**Crystals that contain copper: effective electron mass, mean nearest-neighbour distance and density**

The effective electron mass, mean nearest-neighbour distance and density shown for the following 10 crystals that contain copper were obtained by calculation, with PBEsol+U as the method and VASP as the code. The mean atomic mass comes from the formula of each crystal rather than from the calculations.

| crystal | structure | electron mass (mₑ) | mean atomic mass (u) | mean nearest-neighbour distance (Å) | density (g/cm³) |
|---|---|---|---|---|---|
| ScAlCu2O4 | C2/m | 0.60 | 33 | 1.86 | 4.869 |
| CuScO2 | R-3m | 0.76 | 35 | 1.88 | 4.646 |
| AlGaCu2O4 | C2/m | 0.46 | 36 | 1.86 | 5.762 |
| AlCuAsCl | R3m | 0.21 | 50 | 2.33 | 3.918 |
| Al2CuAuS4 | I-4 | 0.19 | 55 | 2.29 | 4.782 |
| GaCuSeS | Cc | 0.11 | 61 | 2.31 | 5.114 |
| Mg2AlCuTe4 | I-42m | 0.15 | 81 | 2.65 | 4.482 |
| NdCu2BiSe2O2 | P4mm | 0.18 | 84 | 2.39 | 8.264 |
| MgZnAlCuTe4 | I-4 | 0.13 | 86 | 2.62 | 5.012 |
| Zn2AlCuTe4 | I-42m | 0.11 | 91 | 2.58 | 5.587 |

Crystals with a larger effective electron mass tend to have a lower mean atomic mass. The trend does not hold for NdCu2BiSe2O2 and GaCuSeS. Although NdCu2BiSe2O2 has a larger effective electron mass (0.18 mₑ versus 0.11 mₑ), its mean atomic mass is higher, at 84 u compared with 61 u.